This table gives the density of states near the Fermi level, surface energy and work function of 6 films that contain titanium. The values come from PBEsol calculations run in GPAW with local orbitals.

| crystal | crystal structure | film | DOS within 0.2 eV of the Fermi level (states/eV per atom) | surface energy (J/m²) | work function (eV) |
|---|---|---|---|---|---|
| Ti2O3(0001) | R-3c | 6.9 Å | 1.20 | 2.0 | 3.028 |
| Ti2SiGe(010) | C2/m | 3.6 Å | 1.12 | 1.7 | 4.161 |
| Ti2Si3Ge(001) | P2/c | 8.6 Å | 0.69 | 2.0 | 3.943 |
| TiPtGe2(100) | Pmn2_1 | 5.5 Å | 0.63 | 1.6 | 4.538 |
| TiRuO4(100) | Cmmm | 9.7 Å | 0.56 | 1.3 | 5.944 |
| TiNbCN(110) | P4/mmm | 6.5 Å | 0.40 | 1.7 | 3.484 |

TiRuO4(100) has the largest work function, with 5.944 eV. Ti2O3(0001) has the smallest, with 3.028 eV. The surface energy and the work function tend to move in opposite directions. Where the surface energy is higher, the work function is mostly smaller. Ti2Si3Ge(001) and TiNbCN(110) form an exception. The surface energy of Ti2Si3Ge(001) is 2.0 J/m², against 1.7 J/m² for TiNbCN(110). The work function of Ti2Si3Ge(001) is 3.943 eV, which is larger than the 3.484 eV of TiNbCN(110).